The c-axis Drude plasma energy, volume per atom and phonon-limited resistivity at 300 K of crystals of two elements as calculated

For 8 crystals of two elements, the following table gives the c-axis Drude plasma energy, volume per atom and phonon-limited resistivity at 300 K. These values come from calculations with PBEsol, carried out in the unnamed plane-wave code.

| crystal | structure | c-axis Drude plasma energy (eV) | volume per atom (Å³) | resistivity from phonons at 300 K (μΩ cm) |
|---|---|---|---|---|
| NbNi3 | I4/mmm | 3.43 | 11.91 | 10.7 |
| AlCu3 | P-6m2 | 7.42 | 12.23 | 4.2 |
| RhRu | P3m1 | 6.31 | 13.44 | 9.4 |
| Ru5Mo | P-6m2 | 6.68 | 13.65 | 12.5 |
| Ru3Si2 | P-3m1 | 5.61 | 13.72 | 24.3 |
| AlRu | P3m1 | 3.19 | 14.14 | 32.8 |
| CaPt5 | P6/mmm | 5.73 | 17.83 | 17.5 |
| LaGe2 | I4_1/amd | 5.04 | 23.27 | 36.2 |

Crystals with a larger volume per atom tend to have a higher phonon-limited resistivity at 300 K as well, although this is a tendency rather than a strict rule. AlCu3 and NbNi3 run against this tendency. AlCu3 has the larger volume per atom (12.23 Å³ against 11.91 Å³), while its phonon-limited resistivity at 300 K of 4.2 μΩ cm is lower than the 10.7 μΩ cm of NbNi3.